### Crystals of three elements: Poisson's ratio, Debye temperature and mean nearest-neighbour distance

Here we report the Poisson's ratio, Debye temperature and mean nearest-neighbour distance for 18 crystals of three elements, all calculated with MACE-MPA-0+D3(BJ) using MACE.

```
crystal,Poisson's ratio,elastic Debye temperature (K),mean nearest-neighbour distance (Å)
Ba4TeSe3 (Pm-3m),0.255,213,3.3517
Ga3InO6 (Cm),0.255,427,1.8879
Mg2SO4 (P2/c),0.259,443,1.6506
HfSiO4 (Pmn2_1),0.273,634,1.8605
Al3InO6 (Pc),0.275,743,1.9028
Zn3SeS2 (C222),0.307,327,2.4007
Ti2CO6 (C2),0.311,325,1.5782
Sc2ZnO4 (spinel),0.314,593,2.0551
CoIrSi2 (P2_1),0.326,497,2.3387
TiNiSn (half-Heusler),0.329,356,2.5465
GaIn3As4 (Amm2),0.334,222,2.5626
HgZnTe2 (R3m),0.347,159,2.6993
BaCaO4 (P2_1/c),0.349,352,1.8122
CdHg4Te5 (Imm2),0.356,133,2.8363
Zn3Cd5S8 (Cm),0.365,239,2.4085
Sb4Te3S3 (P2_1/m),0.372,120,2.6949
Zn5Hg3O8 (Pm),0.401,241,2.0357
CaHgO2 (R-3m),0.407,193,2.0878
```

Sb4Te3S3 shows the lowest Debye temperature (120 K), while Al3InO6 shows the highest (743 K). In most cases, a crystal whose mean nearest-neighbour distance is larger has a lower Debye temperature. Sc2ZnO4 and Ti2CO6 run against this tendency: Sc2ZnO4 has the larger mean nearest-neighbour distance (2.0551 Å against 1.5782 Å), yet its Debye temperature is higher (593 K against 325 K).